## Computed electron mean free path at 300 K, transverse speed of sound and basal-plane Drude plasma energy for crystals that contain indium

We calculated the electron mean free path at 300 K, transverse speed of sound and basal-plane Drude plasma energy of 10 crystals that contain indium with PBEsol, running the calculations in the unnamed plane-wave code. The table gathers the results.

```
crystal	electron mean free path at 300 K (nm)	transverse speed of sound (km/s)	basal-plane Drude plasma energy (eV)
InNiAu2 (P4/mmm)	6	1.527	6.279
In3Ir2 (P-3m1)	7	2.072	5.787
V2In (I4/mmm)	8	3.436	4.762
In3Rh2 (P-3m1)	8	2.220	5.663
InAu2Sn (P-6m2)	11	1.379	7.103
SrMg2InGe (I4mm)	14	2.704	4.660
InAuPd2 (P-3m1)	15	1.576	6.002
InPd5 (R32)	15	2.130	5.183
In3NiPd (P3m1)	18	2.337	5.732
InAg5 (R32)	26	1.669	7.155
```

Of all the crystals listed, V2In has the highest transverse speed of sound and InAu2Sn the lowest transverse speed of sound, with 3.436 km/s and 1.379 km/s. In this table, basal-plane Drude plasma energy and transverse speed of sound tend to pull against each other, with a higher basal-plane Drude plasma energy in most cases pairing with a lower transverse speed of sound. In3NiPd and InPd5 run against this tendency. In3NiPd has the higher basal-plane Drude plasma energy of the two (5.732 eV and 5.183 eV), while its transverse speed of sound is higher (2.337 km/s and 2.130 km/s). Judging by basal-plane Drude plasma energy alone, you might expect the trend to hold for InAg5 and InNiAu2, since InAg5 has the higher basal-plane Drude plasma energy (7.155 eV against 6.279 eV). It does not hold here either: the transverse speed of sound of InAg5, 1.669 km/s, is higher than the 1.527 km/s found for InNiAu2. If we take only the crystals that contain gold, there are 3 of them, and their mean transverse speed of sound is 1.494 km/s. The remaining ones come to 2.367 km/s.